### Results for arsenic-doped crystals: distance to the site's neighbours and change in volume per atom

We consider 9 arsenic-doped crystals. Their distance to the site's neighbours and change in volume per atom were computed in Quantum ESPRESSO at the PBEsol level and are listed below.

<table>
<tr><th>crystal</th><th>crystal structure</th><th>defect</th><th>mean distance to neighbours (Å)</th><th>change in volume (%)</th></tr>
<tr><td>Ga2InN3</td><td>P6_3mc</td><td>As-doped, cell of 36 atoms</td><td>2.403</td><td>3.91</td></tr>
<tr><td>ZrSiC2</td><td>R3m</td><td>As-doped, cell of 28 atoms</td><td>2.460</td><td>3.62</td></tr>
<tr><td>SiO2</td><td>C2</td><td>As-doped, cell of 36 atoms</td><td>2.284</td><td>0.64</td></tr>
<tr><td>Cd6SeS5</td><td>P-3m1</td><td>As-doped, cell of 36 atoms</td><td>2.747</td><td>0.59</td></tr>
<tr><td>GaAlP2</td><td>R3m</td><td>As-doped, +4.5% biaxial strain in the (0001) plane, cell of 28 atoms</td><td>2.488</td><td>0.43</td></tr>
<tr><td>CdHgTeS</td><td>P3m1</td><td>As-doped, cell of 32 atoms</td><td>2.559</td><td>0.36</td></tr>
<tr><td>Pb2SeS</td><td>P4/mmm</td><td>As-doped, +0.75% biaxial strain in the (001) plane, cell of 32 atoms</td><td>2.962</td><td>-0.43</td></tr>
<tr><td>SnGeSiC</td><td>P3m1</td><td>As-doped, cell of 36 atoms</td><td>2.174</td><td>-0.64</td></tr>
<tr><td>Si2GeSn</td><td>R3m</td><td>As-doped, cell of 28 atoms</td><td>2.429</td><td>-1.24</td></tr>
</table>

No clear connection between the change in volume per atom and the distance to the site's neighbours can be seen here. Of all entries, As-doped Ga2InN3 has the largest change in volume per atom (3.91 %). At the other end stands As-doped Si2GeSn, with -1.24 %.